**Crystals of two elements, calculated density of states near the Fermi level and net spin moment per atom**

ABINIT calculations with PBEsol gave the density of states near the Fermi level and net spin moment per atom of the 6 crystals of two elements set out in the table. The column of mean atomic mass comes from the chemical formula, not from the calculations.

```
crystal,structure,DOS within 0.2 eV of the Fermi level (states/eV per atom),net moment per atom (μB),mean atomic mass (u)
NiPt,WC type,1.697,0.539,126.9
Ni3Pt,Cu3Au type,1.592,0.618,92.8
Fe3Pt,Cu3Au type,1.066,2.116,90.7
AlCo,Cm,0.852,0.128,43.0
AlCo,P4/nmm,0.841,0.487,43.0
FeNi,P4/mmm,0.612,1.598,57.3
```

Of the crystals listed, NiPt has the highest density of states near the Fermi level, at 1.697 states/eV per atom, whilst FeNi has the lowest, at 0.612 states/eV per atom. Where the density of states near the Fermi level is higher, the mean atomic mass is mostly higher as well, though not in every case. It does not hold for AlCo (Cm) against FeNi: density of states near the Fermi level 0.852 states/eV per atom against 0.612 states/eV per atom, but mean atomic mass 43.0 u against 57.3 u, so the mean atomic mass of AlCo (Cm) is lower.